## Electron affinity, band gap and ionisation energy, computed for films with (10-10) faces that contain nitrogen

This table lists electron affinity, band gap and ionisation energy for 9 films with (10-10) faces that contain nitrogen, all calculated with HSE06@PBE in GPAW. All structures had already been relaxed with PBEsol before these calculations.

```
crystal            crystal structure                     film  electron affinity (eV)  band gap (eV)  ionisation energy (eV)
Al5GaN6(10-10)                  P31m                    4.7 Å                   3.119           3.16                    6.28
AlGa5N6(10-10)                  P31m                   14.3 Å                   3.396           3.41                    6.81
BN(10-10)                   wurtzite                   13.2 Å                   1.995           5.31                    7.30
Ga2InN3(10-10)                     –   8 Å, In at the surface                   4.272           1.28                    5.55
Al3GaIn2N6(10-10)                  –   9 Å, In at the surface                   3.789           2.09                    5.88
AlGa4N5(10-10)                     –  14 Å, Al at the surface                   3.301           3.02                    6.32
GaN(10-10)                         –   8 Å, Ga at the surface                   3.666           2.86                    6.53
Ga4BN5(10-10)                      –   14 Å, B at the surface                   3.516           3.19                    6.71
Ca2HN(10-10)                   P-3m1                   15.0 Å                   1.302           1.38                    2.68
```

There's a general trend here: the larger the band gap, the higher the ionisation energy, more or less. It doesn't hold for Al5GaN6(10-10) compared with GaN(10-10). Its band gap is larger (3.16 eV against 2.86 eV), yet its ionisation energy, at 6.28 eV, is lower than that of GaN(10-10), at 6.53 eV. The range of band gap runs from 1.28 eV for Ga2InN3(10-10) up to 5.31 eV for BN(10-10).